Calculated maximum atomic spin moments of crystals that contain manganese

For 13 crystals that contain manganese we compute the maximum atomic spin moments with LDA in Quantum ESPRESSO 7.5. The table gives the values. Before these calculations, we relax the crystal structures with PBE. The column for the mean atomic mass follows from each formula and needs no calculation.

```
crystal     structure  mean atomic mass (u)  max. spin moment of an atom (μB)
MnPt4          I4/mmm                167.05                               3.5
MnCd        CsCl type                 83.67                               3.7
CaMnSb2        I4/mmm                 84.63                               3.2
MnMoB2         I4_1md                 43.13                               1.6
MnPd6O8         Fm-3m                 54.76                               2.5
MnB2           P6/mmm                 25.52                               1.7
MnFe2CoNi8       Pmm2                 57.93                               3.1
MnNi6Se8        Fm-3m                 69.26                               0.0
MnFeNi6        P4/mmm                 57.87                               3.1
MnSe        NiAs type                 66.95                               3.9
MnSi            P2_13                 41.51                               0.8
Mn2Hg2N          Cmmm                105.01                               3.2
Mn3Zn4Cu        Im-3m                 61.23                               3.1
```

Among the crystals, MnSe reaches the largest maximum atomic spin moment with 3.9 μB, while MnNi6Se8 shows the smallest maximum atomic spin moment with 0.0 μB. The mean atomic mass and the maximum atomic spin moment tend to move together: where the mean atomic mass is higher, the maximum atomic spin moment is usually larger too. A comparison of MnNi6Se8 and MnPd6O8 runs against this tendency. MnNi6Se8 has the higher mean atomic mass of the two (69.26 u against 54.76 u), while its maximum atomic spin moment (0.0 μB) is smaller than that of MnPd6O8 (2.5 μB).